# Table of density of states near the Fermi level and maximum atomic spin moment for films that contain iron

For 16 films that contain iron, the density of states near the Fermi level and maximum atomic spin moment were calculated with PBE, using FLEUR MaX-R8.1, and are listed below. Structural relaxation was done in advance, with PBEsol.

```
crystal	crystal structure	film	DOS within 0.2 eV of the Fermi level (states/eV per atom)	max. spin moment of an atom (μB)
Hf2Fe3Co5(110)	–	10 Å, Hf at the surface	0.7	2.77
AlFe(110)	CsCl type	4.0 Å	1.0	2.14
Fe4Co(100)	–	11 Å, Fe at the surface	0.7	2.77
Fe2Pd7(311)	–	10 Å, Fe at the surface	1.1	3.23
Ti2Fe3Co5(110)	–	10 Å, Ti at the surface	0.8	2.77
FeCo(010)	–	8 Å, Fe at the surface	0.9	2.83
FeCo3(001)	–	8 Å, Fe at the surface	1.1	2.69
Fe2Ni3Ru(110)	P4/mmm	7.1 Å	1.1	2.92
Fe3Ni2(10-11)	R-3m	9.9 Å	1.2	2.82
Fe3Os3Ge2(111)	–	8 Å, Os at the surface	1.1	2.15
FePt(110)	P4/mmm	5.7 Å	1.0	3.15
Fe2CoMo(110)	–	8 Å, Mo at the surface	1.2	2.45
Fe3Pt3Ge2(111)	–	8 Å, Pt at the surface	0.6	2.30
Fe2Co3Mo(010)	–	12 Å, Mo at the surface	1.2	2.60
Zr2Fe3Rh5(110)	–	10 Å, Zr at the surface	1.0	3.11
Fe2B(101)	I4/mcm	8.0 Å	0.8	2.47
```

The maximum atomic spin moment is largest for Fe2Pd7(311), at 3.23 μB, and smallest for AlFe(110), at 2.14 μB. In this set, the maximum atomic spin moment does not follow the density of states near the Fermi level in any clear way.